## Calculated density, maximum zone-centre phonon frequency without LO shift, volume per atom and minimum optical phonon frequency for crystals that contain boron

The table lists density, maximum zone-centre phonon frequency without LO shift, volume per atom and minimum optical phonon frequency for 11 crystals that contain boron. All values were calculated with MACE-MPA-0 in MACE.

| crystal | structure | density (g/cm³) | max. phonon at Γ, no LO shift (cm⁻¹) | volume per atom (Å³) | min. optical phonon at Γ (cm⁻¹) |
|---|---|---|---|---|---|
| Al3In3B2N8 | P3m1 | 5.118 | 1051.3 | 11.3 | -172.04 |
| YSc4BN6 | P4mm | 4.293 | 1019.9 | 11.7 | -541.34 |
| Sc2Al3BN6 | P3m1 | 3.295 | 1002.2 | 11.2 | -57.86 |
| Mn4AlGaB4 | Cmmm | 6.525 | 815.4 | 9.2 | 123.59 |
| MnMoB2 | I-4m2 | 7.693 | 722.9 | 9.3 | 150.77 |
| MnCr2B2 | P4/mbm | 6.794 | 718.9 | 8.8 | 161.55 |
| FeCoB2 | Pmn2_1 | 7.334 | 709.4 | 7.7 | 183.90 |
| FePtB | Cm | 13.101 | 566.5 | 11.1 | 59.96 |
| GaCuBSe4 | I-4 | 5.185 | 488.7 | 21.0 | 76.28 |
| Al2B3Sb5 | C2 | 5.151 | 431.5 | 22.4 | 77.83 |
| ErCoCuB2 | I-4m2 | 9.207 | 368.7 | 11.2 | 117.52 |

- Sort the rows by volume per atom, and the minimum optical phonon frequency mostly falls.
- One exception is Al2B3Sb5. Its volume per atom is larger than that of Al3In3B2N8, 22.4 Å³ against 11.3 Å³. Yet its minimum optical phonon frequency is higher, 77.83 cm⁻¹ against -172.04 cm⁻¹.
- Split the table. The 3 crystals that contain manganese average 9.1 Å³ in volume per atom, the remaining ones 13.4 Å³.
- No crystal in the table exceeds Al2B3Sb5 in volume per atom, at 22.4 Å³. None falls below FeCoB2, at 7.7 Å³.

The table lists imaginary frequencies as negative numbers. A structure with such a mode is not stable as given. Whether each of these crystals can be made is not shown by such calculations. Some are purely hypothetical.